The table below lists the elastic constant C44, bulk modulus and Poisson's ratio of 6 crystals of space group R-3m, all calculated with PET-OMat-S in UPET.

| crystal | C44 (GPa) | bulk modulus (GPa) | Poisson's ratio |
|---|---|---|---|
| Cu2AgPt | 38.98 | 149.3 | 0.349 |
| Zn2Ni3O5 | 69.73 | 180.8 | 0.317 |
| RbBiTe2 | 16.31 | 24.2 | 0.253 |
| InPb | 5.00 | 36.8 | 0.416 |
| AlCoCu2 | 47.48 | 138.6 | 0.348 |
| LaNdBi2 | 38.05 | 47.9 | 0.292 |

Zn2Ni3O5 tops the list for elastic constant C44 with 69.73 GPa, while InPb comes last with 5.00 GPa. As a rule, elastic constant C44 and bulk modulus rise together in this table. The tendency has exceptions, among them RbBiTe2 and InPb. Although the elastic constant C44 of RbBiTe2 is higher, at 16.31 GPa against 5.00 GPa, its bulk modulus is lower: 24.2 GPa against 36.8 GPa.